In this round I calculated band gap and electron affinity for 11 films that contain zinc using SIESTA with PBEsol, and I list the values here.

```
crystal,crystal structure,film,band gap (eV),electron affinity (eV)
ZnCdSeS(11-20),R3m,4.1 Å,2.6,3.27
RbZnBr3(10-10),P6_3/mmc,6.4 Å,3.6,1.94
ZnCdSe2(11-20),R3m,8.3 Å,1.8,4.04
Mg2ZnHgSe4(010),Cm,4.2 Å,2.6,3.37
LiZn2AgP2(110),–,"8 Å, Ag at the surface",0.6,3.84
ZnSnTeC(11-20),R3m,7.6 Å,0.5,4.26
Zn2NCl(010),Pna2_1,3.6 Å,2.4,3.36
CaZnCdSb2(11-20),P3m1,6.8 Å,0.5,3.41
SrZn2Sb2(10-11),P-3m1,13.8 Å,0.4,3.70
MgZn3O4(11-20),R3m,4.8 Å,2.1,3.63
LiZnP(110),–,"8 Å, Li at the surface",1.4,2.58
```

Of the crystals in the table, ZnSnTeC(11-20) has the largest electron affinity (4.26 eV) and RbZnBr3(10-10) the smallest electron affinity (1.94 eV). I see a general tendency for a larger electron affinity to go with a smaller band gap. The trend fails for ZnCdSe2(11-20) and CaZnCdSb2(11-20). ZnCdSe2(11-20) leads in electron affinity, 4.04 eV to 3.41 eV, and yet its band gap of 1.8 eV is larger than the 0.5 eV of CaZnCdSb2(11-20).